### How crystals of space group Imm2 compare in effective hole mass, effective electron mass and formation energy

GPAW calculations at the PBE level supplied the effective hole mass, effective electron mass and formation energy of the 10 crystals of space group Imm2 collected here.

\begin{tabular}{lrrr}
\hline
crystal & hole mass (mₑ) & electron mass (mₑ) & formation energy (eV/atom) \\
\hline
MgZn6CdO8 & 0.529 & 0.17 & -1.48 \\
Na2Sb2SeO3 & 0.778 & 0.77 & -1.05 \\
MgCd2SeS2 & 0.403 & 0.16 & -0.88 \\
MgCd4Te5 & 0.201 & 0.08 & -0.54 \\
Zn4CdTe4S & 0.191 & 0.09 & -0.51 \\
Zn2CdTe3 & 0.164 & 0.07 & -0.46 \\
Al4GaAs5 & 0.194 & 0.09 & -0.46 \\
AlGaInAs3 & 0.063 & 0.03 & -0.34 \\
Al5Sb2As3 & 0.317 & 0.35 & -0.34 \\
AlIn4P5 & 0.172 & 0.08 & -0.33 \\
\hline
\end{tabular}

Where the formation energy is higher, the effective hole mass is usually smaller. One pair that goes against it is Al5Sb2As3 and Zn4CdTe4S. Although Al5Sb2As3 has the higher formation energy, -0.34 eV/atom compared with -0.51 eV/atom, its effective hole mass of 0.317 mₑ is larger than the 0.191 mₑ of Zn4CdTe4S. Across the table, formation energies run from -1.48 eV/atom for MgZn6CdO8 to -0.33 eV/atom for AlIn4P5. The 3 crystals that contain magnesium have a mean formation energy of -0.97 eV/atom, against -0.50 eV/atom for the rest.